**Maximum atomic spin moment and band gap of crystals of space group R3 that contain oxygen**

We calculated maximum atomic spin moment and band gap for 9 crystals of space group R3 that contain oxygen with PBE, using GPAW 26.7.0. The table gives the results.

| crystal | max. spin moment of an atom (μB) | band gap (eV) |
|---|---|---|
| Mn2FeSnO6 | 4.3 | 0.000 |
| MnCoSn2O6 | 4.3 | 0.000 |
| Mn2BiSbO6 | 3.7 | 0.000 |
| CoNi2SO6 | 2.5 | 0.000 |
| Ni3TeO6 | 1.5 | 0.336 |
| La2TiBiO6 | 0.3 | 0.675 |
| TiFe2PbO6 | 3.7 | 0.804 |
| ZrFe2PbO6 | 3.7 | 0.924 |
| HfFe2PbO6 | 3.7 | 0.940 |

In this set, the maximum atomic spin moment does not follow the band gap in any clear way. Of the crystals listed, 3 contain lead. Their mean band gap is 0.889 eV, compared with 0.169 eV for the others. Down the group, the band gap grows steadily: TiFe2PbO6 0.804 eV, ZrFe2PbO6 0.924 eV, HfFe2PbO6 0.940 eV.

The band gaps here come from PBE, which usually gives smaller values than measurement.